We calculated the density and Young's modulus of 18 crystals of four elements with MACE-MPA-0. The calculations used MACE. The table gives the results.

| crystal | structure | density (g/cm³) | Young's modulus (GPa) |
|---|---|---|---|
| Si2Ge3Pb2C | Fmm2 | 6.40 | 36 |
| HfSnSe2S2 | P1 | 6.38 | 49 |
| La2CoNiTe6 | R-3 | 7.29 | 50 |
| MgCd2CuO4 | P3m1 | 5.44 | 58 |
| Al2In6SbAs7 | Amm2 | 5.02 | 59 |
| Al3Ga2Sb2As3 | R3m | 4.42 | 72 |
| Al4FeHgS8 | F-43m | 3.87 | 88 |
| Ti2W3SiC6 | P-62m | 8.81 | 89 |
| CoCuAs2P2 | P-1 | 5.83 | 117 |
| NiSnBi2O6 | R3 | 8.49 | 125 |
| GaBAsN | P3m1 | 5.31 | 127 |
| YGa2BiO6 | R3 | 7.26 | 144 |
| NiPtSiGe | P2_1/m | 10.11 | 151 |
| Cr2AuRuO4 | C2/m | 7.85 | 155 |
| Zr2HfW3N6 | P3 | 11.85 | 157 |
| BaSn2PbO6 | Amm2 | 7.77 | 169 |
| La4Zr3HfO14 | R-3m | 6.38 | 213 |
| B6As2PN3 | P31m | 4.12 | 230 |

The highest density in the table belongs to Zr2HfW3N6 (11.85 g/cm³). The lowest density belongs to Al4FeHgS8 (3.87 g/cm³). In this table, density and Young's modulus show no clear relation. Si2Ge3Pb2C and La4Zr3HfO14 have nearly the same density, 6.40 g/cm³ and 6.38 g/cm³. Their Young's moduli differ clearly: 36 GPa and 213 GPa. The 3 crystals that contain aluminium have a mean density of 4.44 g/cm³. The others have a mean of 7.29 g/cm³.